# Computed values of electronic permittivity, band gap and shear modulus for crystals of three elements

Calculations with PBEsol, run in Quantum ESPRESSO, provide the electronic permittivity, band gap and shear modulus of the 15 crystals of three elements listed below.

```
crystal,structure,electronic relative permittivity,band gap (eV),shear modulus (GPa)
NaAsF6,R-3,1.9,5.099,8
Cs3RbF4,Pm-3m,2.4,5.278,11
Li2HF,C2/m,2.8,4.806,46
BaCd3F8,Pm-3m,2.8,3.239,21
BaSr3Cl8,Pm-3m,3.0,5.188,14
Li2AgI3,Cmc2_1,3.9,2.997,5
Hg3PbF8,Pm-3m,4.1,1.623,13
Li4H3I,Pm-3m,4.2,3.402,19
GeSnO4,I-4m2,4.2,1.289,63
Li4HI3,Pm-3m,4.3,3.310,16
InB3N4,P-43m,5.7,3.387,151
Li9PN2,R-3m,6.0,0.961,22
ScInN2,Pmmn,9.2,1.725,114
TiSi3C4,Amm2,10.4,1.394,113
TiSiC2,R3m,13.3,1.224,64
```

As a rule, those crystals whose electronic permittivity is higher also have a shear modulus that is higher. Not every crystal fits. Li4HI3 has a higher electronic permittivity than Li2HF (4.3 against 2.8), but a lower shear modulus (16 GPa against 46 GPa). Hg3PbF8 and BaCd3F8 also run against the tendency: the electronic permittivity is higher for Hg3PbF8, at 4.1 compared with 2.8, while the shear modulus of Hg3PbF8, 13 GPa, is lower than that of BaCd3F8, 21 GPa. Averaged over the 3 crystals that contain nitrogen, the shear modulus is 96 GPa. For the remaining crystals the average is 33 GPa. The extremes of the shear modulus in this set are InB3N4, at 151 GPa, and Li2AgI3, at 5 GPa, the former being the highest and the latter the lowest.